**Volume per atom and formation energy for a set of crystals of space group P3m1**

The table lists volume per atom and formation energy for 11 crystals of space group P3m1, calculated with PBEsol in VASP. Unlike the other columns, the mean atomic mass is fixed by the formula alone.

```
crystal       volume per atom (Å³)  formation energy (eV/atom)  mean atomic mass (u)
HfGe3Pb5C3                   22.23                        0.98                   122
GeSn2Pb3                     35.86                        0.22                   155
NbSi3Ge2C2                   14.14                        0.09                    43
Ni2Cu3Ag4Sn3                 15.57                        0.07                    91
Ag5Au4Sb3                    19.00                        0.05                   141
HfSi4GeC6                    11.47                       −0.05                    36
Al5AgAu6                     16.60                       −0.15                   119
AlGa2In3P6                   22.73                       −0.29                    58
Pb2TeS                       29.91                       −0.39                   144
NaCu4SeS3                    16.96                       −0.39                    50
Mg4Te3Se                     31.47                       −0.91                    70
```

Crystals with a larger volume per atom tend to have a higher mean atomic mass. An exception: Mg4Te3Se has a larger volume per atom than Ag5Au4Sb3 (31.47 Å³ against 19.00 Å³), yet its mean atomic mass is lower (70 u against 141 u). No crystal in the table exceeds GeSn2Pb3 in volume per atom (35.86 Å³), and none falls below HfSi4GeC6 (11.47 Å³). Averaged over the 3 crystals that contain lead, the volume per atom is 29.33 Å³, against 18.49 Å³ for the rest.